The density of states near the Fermi level and lattice parameter a of 6 crystals of space group P6_3mc are given in the table. All of them were obtained from calculations with AM05 in VASP 6.6.1.

```
crystal  DOS within 0.2 eV of the Fermi level (states/eV per atom)  a (Å)
TiC                                                           0.13  3.529
TaSiC2                                                        0.34  3.200
NbSiC2                                                        0.41  3.199
LuPdGe                                                        0.56  4.354
RuWCN                                                         0.64  2.859
CrRuCN                                                        0.66  2.766
```

There is a tendency for a higher density of states near the Fermi level to go with a smaller lattice parameter a. It is a tendency, not a strict rule. Compare LuPdGe with TaSiC2: the density of states near the Fermi level is 0.56 states/eV per atom for LuPdGe and 0.34 states/eV per atom for TaSiC2, so LuPdGe has the higher density of states near the Fermi level. Even so, its lattice parameter a of 4.354 Å is larger than the 3.200 Å of TaSiC2. The lattice parameter a ranges from 2.766 Å for CrRuCN up to 4.354 Å for LuPdGe.